### Calculated distance to the site's neighbours and change in volume per atom for point defects in crystals that contain arsenic

This table covers 10 point defects in crystals that contain arsenic. Its columns give the distance to the site's neighbours and change in volume per atom. The numbers come from MACE-MPA-0 calculations run in MACE.

\begin{tabular}{lrrrr}
\hline
crystal & crystal structure & defect & mean distance to neighbours (Å) & change in volume (\%) \\
\hline
Tl3AsSe3 & R3m & I-doped, cell of 28 atoms & 3.1129 & 1.30 \\
GaInSbAs & R3m & 25\% Se & 2.7613 & 1.98 \\
Al2GaAs3 & P3m1 & Hg-doped, cell of 24 atoms & 2.6328 & 2.23 \\
Al2AsP & P-4m2 & 10\% S & 2.4862 & -0.42 \\
MoAs & P6\_3/mmc & 6.25\% P & 2.4472 & -0.71 \\
Al3GaB2As6 & Cm & Zn-doped, cell of 36 atoms & 2.4155 & 0.21 \\
Al3Ga2As3P2 & Cm & 16.7\% Si & 2.3743 & -1.60 \\
K4ZnAs2 & R-3m & Al-doped, cell of 28 atoms & 2.3133 & 0.99 \\
NaBeAs & P6\_3/mmc & B-doped, cell of 24 atoms & 2.1125 & -2.70 \\
Al5GaAs2P4 & Cm & 25\% C & 2.0614 & -7.39 \\
\hline
\end{tabular}

Let us start with the change in volume per atom. Hg-doped Al2GaAs3 has the largest change in volume per atom in the table, at 2.23 %. Al5GaAs2P4 with 25% C has the smallest, at -7.39 %. There is a tendency in the table. Crystals with a larger change in volume per atom generally show a larger distance to the site's neighbours. It holds for most crystals, but not necessarily for all.

Be careful with this trend. For Al-doped K4ZnAs2, the change in volume per atom is 0.99 % and the distance to the site's neighbours is 2.3133 Å. For MoAs with 6.25% P, the change in volume per atom is -0.71 % and the distance to the site's neighbours is 2.4472 Å. Here the larger change in volume per atom comes with a distance to the site's neighbours that is smaller. The table contains 3 crystals that contain phosphorus. For these, the mean change in volume per atom comes to -3.14 %. For all others it comes to 0.47 %.